Crystals that contain calcium: effective hole mass and mean nearest-neighbour distance

The table below lists the effective hole mass and mean nearest-neighbour distance of 12 crystals that contain calcium, all calculated with r2SCAN in VASP.

```
crystal           structure  hole mass (mₑ)  mean nearest-neighbour distance (Å)
CaZn2CdO4              P3m1           1.673                                 2.05
CaWPb2O6               I4/m           0.781                                 2.10
Ca2ZnAs2             I4/mmm           0.375                                 2.55
Sr2CaSe3              P-3m1           0.453                                 3.07
CaHfMoO6               P312           4.694                                 1.99
CaSiO3     cubic perovskite           0.884                                 1.94
CaMgSi2O6              C2/c           2.166                                 1.73
Ca3SeO2               P-3m1           0.566                                 2.55
Ca2MgTe3              P-3m1           0.374                                 3.09
CaGaGeH                P3m1           0.256                                 2.08
Ca2GeO4                Pbam           1.960                                 2.03
SrCa2Se3              P-3m1           0.441                                 3.01
```

- Looking at the mean nearest-neighbour distance, the two ends of the range are Ca2MgTe3 at 3.09 Å and CaMgSi2O6 at 1.73 Å.
- Crystals whose mean nearest-neighbour distance is larger mostly turn out to have a smaller effective hole mass.
- One exception concerns Sr2CaSe3 and CaGaGeH. The mean nearest-neighbour distance is larger for Sr2CaSe3 (3.07 Å) than for CaGaGeH (2.08 Å), while the effective hole mass of Sr2CaSe3, at 0.453 mₑ, is larger than that of CaGaGeH, at 0.256 mₑ.